So we have 11 crystals that contain fluorine. For each, the table shows the band gap, formation energy and density, calculated with PBEsol. The code was VASP.

```
crystal                structure  band gap (eV)  formation energy (eV/atom)  density (g/cm³)
Na2CaZnF6                 P4/mmm           3.88                      -2.837            2.960
PbF2                        Pnma           4.21                      -2.349            8.641
CaLiAlF6                   P-31m           2.59                      -3.281            2.910
Cs3RbLi2In2F12               R3m           5.40                      -2.771            4.831
Na3ScF6                   P2_1/c           6.93                      -3.266            2.887
BaAgSF                    P4/nmm           1.47                      -2.085            6.109
GaBSF4                     F-43m           0.00                      -1.695            3.690
ScAuF4                      R-3m           0.42                      -2.546            6.651
VClF3           cubic perovskite           0.00                      -1.872            3.956
NbAsF                       Cmmm           0.00                      -1.110            6.129
RbMgF3          cubic perovskite           7.15                      -3.293            4.154
```

The formation energy runs from -3.293 eV/atom for RbMgF3 up to -1.110 eV/atom for NbAsF. Put the formation energy next to the band gap. Mostly, when one goes up, the other goes down. Here's an exception. The formation energy of Cs3RbLi2In2F12, -2.771 eV/atom, is higher than the -3.281 eV/atom of CaLiAlF6. Even so, the band gap of Cs3RbLi2In2F12 is larger: 5.40 eV, where CaLiAlF6 has 2.59 eV. The formation energy of CaLiAlF6 is -3.281 eV/atom. For RbMgF3 it's -3.293 eV/atom. Almost the same. But the band gap is 2.59 eV for one and 7.15 eV for the other.